## Results for crystals that contain nitrogen: volume per atom and formation energy

For 9 crystals that contain nitrogen, the volume per atom and formation energy were calculated with PBEsol, using VASP, and are summarised in the table. Mean atomic masses were determined from the formulae and are not outputs of the calculations.

\begin{tabular}{lrrr}
\hline
crystal & volume per atom (Å³) & formation energy (eV/atom) & mean atomic mass (u) \\
\hline
AlB6As3N4 (Cm) & 9.374 & -0.35 & 26.6 \\
HfTi2Mo3N6 (P3m1) & 9.990 & -1.13 & 53.8 \\
Ta2Nb3WC3N3 (P31m) & 10.549 & -0.86 & 75.2 \\
HfTaN2 (P-3m1) & 11.154 & -1.32 & 96.9 \\
NbMnN (I4\_1md) & 11.351 & -0.58 & 54.0 \\
Ta2W2CN3 (Cm) & 12.419 & -0.38 & 98.0 \\
Hg2SiGeN4 (P3m1) & 12.976 & 0.33 & 69.7 \\
Ca3BN3 (P4/mmm) & 14.328 & -1.18 & 24.7 \\
CsReN2F2 (C2/c) & 18.742 & -1.06 & 64.2 \\
\hline
\end{tabular}

No consistent tendency linking the volume per atom to the mean atomic mass is observed in the table. The largest volume per atom in the table is found for CsReN2F2 (18.742 Å³), the smallest for AlB6As3N4 (9.374 Å³).